Here, 9 crystals of four elements are listed with their volume per atom, density and minimum optical phonon frequency. Each value was computed with PBE+D3(BJ) in the unnamed code.

| crystal | volume per atom (Å³) | density (g/cm³) | min. optical phonon at Γ (cm⁻¹) |
|---|---|---|---|
| GaInSeS (P-6m2) | 25.284 | 4.9 | 19.7 |
| ScSbTe2S (R3m) | 27.258 | 5.5 | 57.4 |
| Zr4Te3Se3S2 (P3m1) | 25.275 | 5.7 | 13.9 |
| SbAs3Te3Se3 (Pm) | 25.847 | 6.2 | 28.5 |
| In3SbTe3Se3 (Pm) | 27.812 | 6.5 | 40.3 |
| ZrHf2Se5S (P3m1) | 23.891 | 6.8 | 20.3 |
| BiSbN2F2 (C2/c) | 14.937 | 7.4 | 86.0 |
| W3MoSeS7 (P3m1) | 17.680 | 7.4 | 19.7 |
| WMoTe2S2 (P3m1) | 20.355 | 8.1 | 31.7 |

The volume per atom and the density seem to move in opposite directions. There may be exceptions to this. One exception can be seen when In3SbTe3Se3 is compared with GaInSeS. In3SbTe3Se3 has the larger volume per atom, 27.812 Å³ against 25.284 Å³. But its density is higher, 6.5 g/cm³ against 4.9 g/cm³. In3SbTe3Se3 has the larger volume per atom, but it is still denser than GaInSeS. The reason is that its atoms are heavier on average. The mean atomic mass is 108.6 u for In3SbTe3Se3 and 73.9 u for GaInSeS. Density is mean atomic mass divided by volume per atom, so the heavier atoms decide it. I split the table into two groups. The 5 crystals that contain tellurium have a mean volume per atom of 25.309 Å³. For the rest, the mean is 20.448 Å³.